**Point defects in crystals that contain platinum: maximum shift of a host atom and defect formation energy**

Below are maximum shift of a host atom and defect formation energy of 17 point defects in crystals that contain platinum, calculated with LDA using VASP 6.6.1.

```
crystal     crystal structure                                                      defect  max. shift of a host atom (Å)  defect formation energy (eV)
TiPd2PtSi4                 Pm          Si-on-Pd antisite (11-fold site), cell of 32 atoms                            0.2                         1.296
NbPt2Si3               Pmc2_1           Nb-on-Pt antisite (5-fold site), cell of 24 atoms                            0.2                         2.387
Mg2PtO4                  Imma         O vacancy (next to 2 Mg and 2 Pt), cell of 27 atoms                            0.1                         3.796
FeNi3Pt4                P-4m2                                Fe vacancy, cell of 31 atoms                            0.0                         1.465
PtIr                     R-3m                                Ir vacancy, cell of 31 atoms                            0.1                         1.544
NiPtSi2                  P4mm  Si vacancy (next to 2 Ni, 4 Pt and 4 Si), cell of 31 atoms                            0.2                         0.670
PdPtSe2S2              P2_1/c                         Pt-on-Pd antisite, cell of 24 atoms                            0.0                         0.059
YCu4Pt                  F-43m                                 Y vacancy, cell of 23 atoms                            0.1                         4.360
In2Pt10AsP               Pmmm                          P-on-In antisite, cell of 28 atoms                            0.1                         2.087
LuPtBi           half-Heusler                                Lu vacancy, cell of 23 atoms                            0.1                         3.886
PtBi                NiAs type                         Pt-on-Bi antisite, cell of 32 atoms                            0.1                         0.889
SrPt2             cubic Laves                                Pt vacancy, cell of 23 atoms                            0.1                         2.270
Pt6SiGe2                P-62m                         Pt-on-Ge antisite, cell of 27 atoms                            0.8                         1.859
PdPtSi2                Pmn2_1                         Si-on-Pd antisite, cell of 32 atoms                            0.2                         2.896
La2Pd3Pt3               P-4m2                            N interstitial, cell of 33 atoms                            0.3                         1.499
Mg2PtSi              P6_3/mmc                         Pt-on-Si antisite, cell of 32 atoms                            0.2                         0.029
Pt2TeS                      –                          S vacancy, sheet, cell of 35 atoms                            0.2                         2.089
```

At the top of the range in defect formation energy stands the Y vacancy in YCu4Pt with 4.360 eV. At the bottom stands the Pt-on-Si antisite in Mg2PtSi with 0.029 eV. Across these crystals, knowing the defect formation energy says little about the maximum shift of a host atom.